**Table of product of resistivity and mean free path, mean nearest-neighbour distance and c-axis phonon-limited resistivity at 300 K for crystals of space group R-3m**

For each of 9 crystals of space group R-3m, the product of resistivity and mean free path, mean nearest-neighbour distance and c-axis phonon-limited resistivity at 300 K were calculated with PBEsol in the unnamed plane-wave code and entered in the table below.

<table>
<tr><th>crystal</th><th>resistivity × mean free path (×10⁻¹⁶ Ω m²)</th><th>mean nearest-neighbour distance (Å)</th><th>c-axis phonon-limited resistivity at 300 K (μΩ cm)</th></tr>
<tr><td>CaSi2</td><td>37.3</td><td>2.6224</td><td>27.7</td></tr>
<tr><td>CoPdO2</td><td>22.6</td><td>1.9094</td><td>444.4</td></tr>
<tr><td>Hf2AlC</td><td>18.4</td><td>2.4321</td><td>54.3</td></tr>
<tr><td>Ti3C2</td><td>16.9</td><td>2.0869</td><td>27.6</td></tr>
<tr><td>Li3Ga2</td><td>15.1</td><td>2.6375</td><td>14.7</td></tr>
<tr><td>Hf2Al3Ni</td><td>14.2</td><td>2.6665</td><td>25.9</td></tr>
<tr><td>Hf2PC</td><td>12.8</td><td>2.3928</td><td>37.9</td></tr>
<tr><td>HfTaC2</td><td>10.1</td><td>2.2444</td><td>13.6</td></tr>
<tr><td>Ti2CN</td><td>8.5</td><td>2.1225</td><td>12.2</td></tr>
</table>

The product of resistivity and mean free path ranges from 8.5 ×10⁻¹⁶ Ω m² for Ti2CN to 37.3 ×10⁻¹⁶ Ω m² for CaSi2. The c-axis phonon-limited resistivity at 300 K and the product of resistivity and mean free path broadly go together: crystals whose c-axis phonon-limited resistivity at 300 K is higher mostly have a larger product of resistivity and mean free path. An exception is Hf2AlC: its c-axis phonon-limited resistivity at 300 K is higher than that of CaSi2 (54.3 μΩ cm against 27.7 μΩ cm), yet its product of resistivity and mean free path is smaller (18.4 ×10⁻¹⁶ Ω m² against 37.3 ×10⁻¹⁶ Ω m²). Averaged over the 5 crystals that contain carbon, the product of resistivity and mean free path is 13.3 ×10⁻¹⁶ Ω m², against 22.3 ×10⁻¹⁶ Ω m² for the others.